The band gaps of 8 crystals of two elements were calculated with PBE+D3(BJ). The program was Quantum ESPRESSO 7.5. The results are in the table. Structure relaxation was done earlier, with r2SCAN. The mean atomic mass is not a calculated result. It follows from the formula.

```
crystal             mean atomic mass (u)  band gap (eV)
SiC (P3m1)                         20.05            2.0
CdP2 (Pa-3)                        58.12            0.0
CdP2 (Pna2_1)                      58.12            1.4
CdP2 (P4_32_12)                    58.12            1.5
GaAs (zinc blende)                 72.32            0.5
InAs (zinc blende)                 94.87            0.0
Cd3As2 (Pn-3m)                     97.41            0.0
InAu2 (P6_3/mmc)                  169.59            0.0
```

3 crystals in the table contain arsenic. Their mean band gap is 0.2 eV. The other crystals have a mean band gap of 1.0 eV. Sort the crystals by mean atomic mass. The band gap then mostly falls. So a higher mean atomic mass tends to mean a smaller band gap. GaAs has a higher mean atomic mass than CdP2 (Pa-3) (72.32 u against 58.12 u). Yet its band gap is larger: 0.5 eV against 0.0 eV.